**Crystals of space group Cc: minimum direct gaps**

This table covers 8 crystals of space group Cc. Its columns hold the minimum direct gaps, which we obtain from r2SCAN calculations in GPAW 26.7.0. All structures here are relaxed beforehand with PBEsol. We obtain the mean atomic mass from the formula alone, not from the calculations.

```
crystal   mean atomic mass (u)  minimum direct gap (eV)
In3AsP2                     80                     0.77
SiGe                        50                     0.85
Al2GaSb3                    81                     1.31
Al2GaAs3                    58                     2.06
Al2GaP3                     36                     2.28
Al2Se3                      58                     2.53
Al2S3                       30                     3.49
SiO2                        20                     6.29
```

Crystals with a larger minimum direct gap mostly have a lower mean atomic mass. Compare Al2GaAs3 and SiGe. The minimum direct gap of Al2GaAs3 is larger, 2.06 eV against 0.85 eV, but its mean atomic mass is higher: 58 u against 50 u.